Below are 10 crystals that contain hafnium. The density, formation energy and volume per atom shown for them are PBEsol results from Quantum ESPRESSO.

| crystal | density (g/cm³) | formation energy (eV/atom) | volume per atom (Å³) |
|---|---|---|---|
| HfMo2N3 (P6_3/mmc) | 11.0 | -0.9085 | 10.34 |
| Hf2TiCN2 (I4/mmm) | 11.2 | -1.6589 | 11.04 |
| ZrHfN2 (P4/mmm) | 10.7 | -1.9601 | 11.58 |
| Zr2Hf5C7 (I4/mmm) | 11.1 | -0.9936 | 12.38 |
| CaHfN2 (I4_1/amd) | 8.1 | -1.6651 | 12.67 |
| BaHfCuO4 (I4mm) | 8.0 | -2.3714 | 13.12 |
| HfN (zinc blende) | 11.1 | -1.6001 | 14.41 |
| HfCoW (Fmmm) | 15.5 | -0.1584 | 15.04 |
| Hf2SN2 (Immm) | 8.5 | -1.8489 | 16.37 |
| Hf2ZnSi (P4/mmm) | 10.9 | -0.3492 | 17.22 |

Does the formation energy follow the volume per atom? In this table, not in any clear way. Hf2ZnSi has the largest volume per atom here, 17.22 Å³. HfMo2N3 has the smallest, 10.34 Å³.